**Molybdenum-doped crystals, computed distance to the site's neighbours, substitution energy and change in volume per atom**

Calculations with PBEsol in Quantum ESPRESSO gave distance to the site's neighbours, substitution energy and change in volume per atom for 12 molybdenum-doped crystals. The results are listed below.

```
crystal	crystal structure	defect	mean distance to neighbours (Å)	substitution energy (eV)	change in volume (%)
HfNbC2	R-3m	Mo-doped, cell of 28 atoms	2.23	1.3	-0.63
TaV2	cubic Laves	Mo-doped, cell of 24 atoms	2.94	0.1	-0.62
TaC	NiAs type	Mo-doped, cell of 36 atoms	2.26	0.8	-0.59
TaVC2	R-3m	Mo-doped, cell of 28 atoms	2.19	1.3	-0.48
Li2ZrWO6	R3	Mo-doped, cell of 40 atoms	1.92	0.9	-0.10
CaWO4	I4_1/a	Mo-doped, cell of 24 atoms	1.78	0.5	-0.07
W	bcc	Mo-doped, cell of 32 atoms	2.73	0.0	-0.06
WO3	P4/nmm	Mo-doped, −1% biaxial strain in the (001) plane, cell of 32 atoms	1.85	0.8	0.15
Zr3VC4	Pm-3m	Mo-doped, cell of 32 atoms	2.29	0.1	0.30
CrN	rock salt	Mo-doped, cell of 32 atoms	2.10	-0.1	1.11
VBS4	I-4	Mo-doped, cell of 30 atoms	2.21	0.9	1.49
VB2	P6/mmm	Mo-doped, cell of 24 atoms	2.32	1.4	1.70
```

The distance to the site's neighbours varies without clear relation to the substitution energy. The substitution energy is highest for Mo-doped VB2 (1.4 eV) and lowest for Mo-doped CrN (−0.1 eV).

We consider neutral defects only. The reference for exchanged atoms is the pure elements.